Calculated volume per atom and density of elemental crystals

Using the unnamed code with PBEsol, the volume per atom and density were calculated for 10 elemental crystals, and the results are gathered in the table.

```
crystal  structure  volume per atom (Å³)  density (g/cm³)
C             Cmmm                  5.77              3.5
Cu            Cmcm                 11.87              8.9
H             Cmce                 13.92              0.1
Pt           P-3m1                 15.08             21.5
Ag        P6_3/mmc                 16.67             10.7
Hf           P-3m1                 22.38             13.2
Hg          I4/mmm                 23.89             13.9
Sn            Fmmm                 26.87              7.3
Br            Cmce                 30.84              4.3
Br             R-3                 32.12              4.1
```

The volume per atom spans from 5.77 Å³ for C up to 32.12 Å³ for Br (R-3). Knowing the density of a crystal here tells us little about its volume per atom. In g/cm³, the density is 1.6605 times the mean atomic mass in u divided by the volume per atom in Å³.